Computed density and volume per atom of some crystals of space group R-3m

Calculations with vdW-DF-C09 in SIESTA give the density and volume per atom of the 17 crystals of space group R-3m collected in the table. Note the difference in kind: the mean atomic mass comes from the formula, not from the calculations.

| crystal | density (g/cm³) | mean atomic mass (u) | volume per atom (Å³) |
|---|---|---|---|
| TaAgP2 | 8.647 | 87.69 | 16.8 |
| TlBiSe2 | 8.074 | 142.83 | 29.4 |
| GeBi2Te4 | 7.381 | 143.00 | 32.2 |
| Bi2Sb2Se3 | 7.237 | 128.34 | 29.4 |
| Nb2MoB6 | 7.073 | 38.51 | 9.0 |
| BaHgO2 | 6.752 | 92.48 | 22.7 |
| Ga2Te3 | 6.463 | 104.45 | 26.8 |
| Sb2Te3 | 6.385 | 125.26 | 32.6 |
| In2Se3 | 6.153 | 93.31 | 25.2 |
| YTlS2 | 5.872 | 89.35 | 25.3 |
| As | 5.713 | 74.92 | 21.8 |
| Sc2Se3 | 4.627 | 65.37 | 23.5 |
| LiVO2 | 4.508 | 22.47 | 8.3 |
| ZrS2 | 3.915 | 51.78 | 22.0 |
| YCl | 3.878 | 62.18 | 26.6 |
| SiC | 3.017 | 20.05 | 11.0 |
| CaSi2 | 2.409 | 32.08 | 22.1 |

Looking down the column for volume per atom, we find the largest value for Sb2Te3 (32.6 Å³) and the smallest for LiVO2 (8.3 Å³). By and large, volume per atom and mean atomic mass rise together in this table, with a larger volume per atom usually meaning a higher mean atomic mass.

An exception is YCl: its volume per atom is larger than that of BaHgO2 (26.6 Å³ against 22.7 Å³), yet its mean atomic mass is lower (62.18 u against 92.48 u). Likewise, CaSi2 and TaAgP2 do not follow the pattern. The volume per atom of CaSi2 is larger than that of TaAgP2 (22.1 Å³ and 16.8 Å³ respectively), whereas its mean atomic mass is lower (32.08 u against 87.69 u). Among the crystals listed, 3 contain tellurium. Their volume per atom averages 30.5 Å³, compared with 20.9 Å³ for the others.